PBE calculations in VASP gave the density and volume per atom listed here for 11 crystals that contain sulfur.

\begin{tabular}{lrrr}
\hline
crystal & structure & density (g/cm³) & volume per atom (Å³) \\
\hline
Ga2TeS5 & F-43m & 2.624 & 33.80 \\
CsGe2S2 & Pmc2\_1 & 3.748 & 30.33 \\
Tb4S & Pm-3m & 7.329 & 30.26 \\
Cd3S2 & Pm-3m & 4.884 & 27.29 \\
BeCd3S2 & I4/mmm & 4.203 & 27.02 \\
ScInS3 & P4mm & 3.302 & 25.74 \\
MgZn2TeS2 & P-4m2 & 3.792 & 25.31 \\
CaYS6 & Pm-3m & 3.143 & 21.22 \\
Ti2SeS & P-6m2 & 5.351 & 16.04 \\
MnS & zinc blende & 4.639 & 15.57 \\
Be3AgS4 & I-43m & 3.716 & 14.70 \\
\hline
\end{tabular}

The density ranged from 2.624 g/cm³ for Ga2TeS5 to 7.329 g/cm³ for Tb4S. The data gave no sign of a clear link between density and volume per atom. The density was obtained as mean atomic mass over volume per atom, with mass in u and volume in Å³, and multiplied by 1.6605 to give g/cm³. The density was almost equal for CsGe2S2 and Be3AgS4, at 3.748 g/cm³ and 3.716 g/cm³, while the volume per atom differed clearly, at 30.33 Å³ and 14.70 Å³.